### Crystals of three elements: calculated minimum direct gap and effective electron mass

For 9 crystals of three elements, the minimum direct gap and effective electron mass given below were obtained from LDA calculations performed in SIESTA 5.4.2. Structural relaxation preceded the calculations and was carried out with rev-vdW-DF2.

\begin{tabular}{lrrr}
\hline
crystal & structure & minimum direct gap (eV) & electron mass (mₑ) \\
\hline
ZrSnF6 & P2/c & 4.0 & 1.335 \\
As4Te3S3 & Cm & 0.5 & 0.153 \\
Zn3PbO4 & R3m & 1.0 & 0.177 \\
ZnSnO2 & Cm & 2.0 & 0.621 \\
GeSiO3 & R-3 & 3.7 & 0.937 \\
WMoO6 & P2\_1/m & 1.8 & 0.482 \\
ZnSnO2 & C2/m & 0.8 & 0.146 \\
InB7N8 & Cmm2 & 2.7 & 0.716 \\
Mo2Te3Se & P-6m2 & 0.5 & 0.675 \\
\hline
\end{tabular}

The data show a tendency for the minimum direct gap to be larger in crystals whose effective electron mass is larger. Mo2Te3Se and Zn3PbO4 run counter to this trend. The effective electron mass is 0.675 mₑ for Mo2Te3Se and 0.177 mₑ for Zn3PbO4, whereas the minimum direct gap is 0.5 eV and 1.0 eV, so that the minimum direct gap of Mo2Te3Se is smaller despite its larger effective electron mass.